Listed below are 18 crystals that contain tungsten together with their volume per atom and formation energy. All values were calculated with rev-vdW-DF2 using VASP.

| crystal | volume per atom (Å³) | formation energy (eV/atom) |
|---|---|---|
| WMo2O6 (P3m1) | 11.4 | -2.0764 |
| TaW3S8 (Imm2) | 18.2 | -1.0186 |
| W3MoS8 (Imm2) | 18.0 | -0.9879 |
| Ta3WSe7S (P3m1) | 21.4 | -0.7833 |
| WMo3TeSe3S4 (Pm) | 19.9 | -0.7739 |
| HfWSe4 (P3m1) | 22.7 | -0.7506 |
| TiWTe2S2 (P-6m2) | 21.6 | -0.6572 |
| HfW3Te2Se6 (P-6m2) | 22.7 | -0.5374 |
| VWTeSe3 (P3m1) | 21.5 | -0.5038 |
| VWTe2Se2 (P3m1) | 22.8 | -0.3875 |
| W3MoTe3Se5 (P3m1) | 22.3 | -0.3784 |
| W2Mo2Te6SeS (Pm) | 24.0 | -0.2982 |
| PtWSnSe6 (P3m1) | 22.9 | -0.2605 |
| W2Sn2TeSe7 (P3m1) | 23.7 | -0.1674 |
| W2Te3Se (C2/m) | 24.4 | -0.1617 |
| W4Te7S (P3m1) | 24.4 | -0.1343 |
| WSe3 (P4/mbm) | 34.8 | 0.0969 |
| WMoBi2Br2 (P-6m2) | 23.8 | 0.2482 |

- In general, the formation energy is higher where the volume per atom is larger.
- This does not hold for every pair. HfWSe4 has a larger volume per atom than VWTeSe3 (22.7 Å³ against 21.5 Å³), but a lower formation energy (-0.7506 eV/atom against -0.5038 eV/atom).
- Averaged over the 12 crystals that contain selenium, the volume per atom is 23.6 Å³. For the remaining crystals, the average is 19.6 Å³.
- For WSe3, a volume per atom of 34.8 Å³ is calculated, which is the largest in the table. The smallest volume per atom is that of WMo2O6, 11.4 Å³.